### Density and volume per atom of crystals of three elements

The table below lists density and volume per atom for 15 crystals of three elements, calculated with PBE in VASP 6.6.1. Mean atomic masses follow from the formulas alone and are not part of the computed results.

| crystal | mean atomic mass (u) | density (g/cm³) | volume per atom (Å³) |
|---|---|---|---|
| HfWSi3 (P-6m2) | 89.3 | 9.08 | 16.34 |
| Sc2SiF2 (P-3m1) | 31.2 | 3.32 | 15.60 |
| NaAu2Pb2 (I4/mmm) | 166.3 | 9.15 | 30.16 |
| RuH2Cl (P6/mmm) | 34.6 | 5.48 | 10.50 |
| ZnSn2N2 (P4mm) | 66.2 | 5.83 | 18.83 |
| NaTi2B6 (Fm-3m) | 20.4 | 3.50 | 9.68 |
| Li6Tl2B (Fm-3m) | 51.2 | 4.83 | 17.61 |
| CsBe2Se4 (P6/mmm) | 66.7 | 3.40 | 32.55 |
| BeSn2S3 (Cmmm) | 57.1 | 4.26 | 22.27 |
| Ti3PdSi (P4mm) | 55.6 | 4.64 | 19.92 |
| HoAlTe3 (P6/mmm) | 114.9 | 5.06 | 37.75 |
| TaAl3N4 (P1) | 39.7 | 7.01 | 9.41 |
| Be4PdP (F-43m) | 28.9 | 4.70 | 10.22 |
| ZnGeP2 (I-42d) | 50.0 | 4.05 | 20.50 |
| LiTa2H2 (P-3m1) | 74.2 | 10.86 | 11.34 |

As a tendency, the crystals whose volume per atom is larger also show a higher mean atomic mass. Against the tendency, ZnGeP2 shows a larger volume per atom than LiTa2H2 (20.50 Å³ against 11.34 Å³) together with a lower mean atomic mass (50.0 u against 74.2 u). The volume per atom ranges from 9.41 Å³ for TaAl3N4 to 37.75 Å³ for HoAlTe3.

It is known that PBE slightly overestimates volumes, so the densities obtained are slightly underestimated.